The following table presents calculated values of the surface energy, density of states near the Fermi level and mean nearest-neighbour distance for 8 films that contain nitrogen. The calculations were performed in the unnamed code with r2SCAN.

\begin{tabular}{lrrrrr}
\hline
crystal & crystal structure & film & surface energy (J/m²) & DOS within 0.2 eV of the Fermi level (states/eV per atom) & mean nearest-neighbour distance (Å) \\
\hline
Ta2CN(110) & Cmc2\_1 & 4.1 Å & 2.807 & 0.643 & 2.076 \\
HfTiNbN3(11-20) & P3m1 & 4.6 Å & 2.762 & 0.550 & 2.083 \\
VMoN2(11-20) & P-6m2 & 7.0 Å & 2.786 & 0.531 & 2.025 \\
Hf2NbVN4(010) & Cm & 4.7 Å & 2.775 & 0.487 & 2.058 \\
ThN(001) & rock salt & 10.2 Å & 1.213 & 0.429 & 2.401 \\
Hf2Ti2C3N(11-20) & R-3m & 6.3 Å & 3.308 & 0.402 & 2.047 \\
Hf2TiN3(100) & P2\_1/m & 10.8 Å & 2.616 & 0.393 & 2.111 \\
HfN(10-10) & NiAs type & 13.5 Å & 2.215 & 0.316 & 2.232 \\
\hline
\end{tabular}

- The surface energy and the mean nearest-neighbour distance tend to move in opposite directions: crystals with a higher surface energy mostly show a smaller mean nearest-neighbour distance.
- The tendency does not hold for Ta2CN(110) and VMoN2(11-20). The surface energy is 2.807 J/m² for Ta2CN(110) and 2.786 J/m² for VMoN2(11-20), but the mean nearest-neighbour distance of Ta2CN(110), 2.076 Å, is larger than the 2.025 Å of VMoN2(11-20).
- Of the crystals in the table, ThN(001) has the largest mean nearest-neighbour distance (2.401 Å) and VMoN2(11-20) the smallest (2.025 Å).